The electron affinity, ionisation energy and band gap of 9 films that contain phosphorus have been calculated with PBEsol, using SIESTA. The results are collected in the following table.

```
crystal           crystal structure    film  electron affinity (eV)  ionisation energy (eV)  band gap (eV)
RbBa2PCl2(11-20)              P-6m2   6.7 Å                    1.23                    1.79           0.56
ZnP2(001)                  P4_12_12  18.4 Å                    3.38                    4.80           1.42
In2SbP(11-20)                  P3m1   6.6 Å                    4.26                    4.93           0.67
AlGaSbP(11-20)                 P3m1   8.2 Å                    3.75                    4.96           1.21
AlIn2P3(010)                   Imm2   6.1 Å                    4.55                    5.11           0.57
Ga3As2P(010)                   Imm2   5.9 Å                    4.87                    5.16           0.29
GaIn2P3(11-20)                 P3m1   6.1 Å                    4.66                    5.18           0.52
PtP2(001)                      Pa-3   5.7 Å                    4.86                    5.38           0.51
Al5InP6(010)                     Cm  17.6 Å                    4.49                    5.51           1.02
```

The smallest band gap was calculated for Ga3As2P(010) and the largest for ZnP2(001), with values of 0.29 eV and 1.42 eV respectively. A tendency is seen for the band gap to fall as the electron affinity rises: a larger electron affinity mostly goes with a smaller band gap. An exception is found in Al5InP6(010) and RbBa2PCl2(11-20): the electron affinity of Al5InP6(010) is larger (4.49 eV against 1.23 eV), yet its band gap is larger (1.02 eV against 0.56 eV).